Crystals that contain sodium, with electronic permittivity and band gap

Listed: electronic permittivity and band gap of 16 crystals that contain sodium, computed with PBEsol in the unnamed code.

\begin{tabular}{lrrr}
\hline
crystal & structure & electronic relative permittivity & band gap (eV) \\
\hline
NaYS2 & R-3m & 5.4 & 2.14 \\
NaLiAg2Cl4 & Pmm2 & 3.9 & 1.90 \\
Na3LiH4 & Pm-3m & 3.4 & 3.39 \\
Na2CO3 & C2/m & 2.4 & 3.95 \\
Na3LiNb4O12 & C2 & 3.9 & 3.76 \\
Na5LiC6 & Imm2 & 2.7 & 3.31 \\
NaLi2F3 & Immm & 2.0 & 7.47 \\
Na2GaInS4 & I-4 & 4.7 & 2.23 \\
K3NaSe2O8 & P-3m1 & 2.6 & 3.82 \\
NaI & rock salt & 3.5 & 3.59 \\
NaYSe2 & R-3m & 6.2 & 1.72 \\
NaLi3H8N4 & C2 & 2.7 & 2.59 \\
NaAgCl2 & Pmmn & 3.7 & 2.06 \\
Na3Y2ScO6 & C2/m & 3.7 & 4.34 \\
NaCdAgSiS4 & I-4 & 5.5 & 1.44 \\
NaC & Immm & 2.7 & 3.36 \\
\hline
\end{tabular}

NaLi2F3 has the largest band gap in the table, at 7.47 eV. NaCdAgSiS4 has the smallest, at 1.44 eV. A tendency is seen: as the electronic permittivity rises, the band gap mostly falls. Compare Na3LiNb4O12 (electronic permittivity 3.9, band gap 3.76 eV) with NaLi3H8N4 (electronic permittivity 2.7, band gap 2.59 eV). Na3LiNb4O12 has the higher electronic permittivity, yet the larger band gap.